# Crystals of space group C2/m and their calculated maximum zone-centre phonon frequency without LO shift, shear modulus and density

For this numerical experiment the maximum zone-centre phonon frequency without LO shift, shear modulus and density of 9 crystals of space group C2/m were calculated with PBE, using VASP, and the results are collected in the following table.

```
crystal     max. phonon at Γ, no LO shift (cm⁻¹)  shear modulus (GPa)  density (g/cm³)
Sc2Al2InN5                                650.55                130.7             5.12
Sc4AlN5                                   642.53                149.1             4.19
YSc4N5                                    600.23                142.5             4.61
ScInN2                                    568.76                107.5             6.33
NaNiO2                                    557.76                 62.6             4.61
Nb3Al8                                    344.25                 85.8             4.61
Li3Mg2                                    329.91                 12.3             1.11
NiCu2Pt                                   243.92                 68.4            12.45
Sb2Te2S                                   223.09                 10.1             5.44
```

Crystals with a higher shear modulus tend to have a higher maximum zone-centre phonon frequency without LO shift as well, although the trend is not strict. Not all crystals follow the trend, as Sc4AlN5 and Sc2Al2InN5 show. The shear modulus is higher for Sc4AlN5 (149.1 GPa versus 130.7 GPa), but the maximum zone-centre phonon frequency without LO shift of Sc4AlN5, 642.53 cm⁻¹, is lower than that of Sc2Al2InN5, 650.55 cm⁻¹. Of all the crystals listed, Sc4AlN5 shows the highest shear modulus (149.1 GPa) and Sb2Te2S the lowest (10.1 GPa).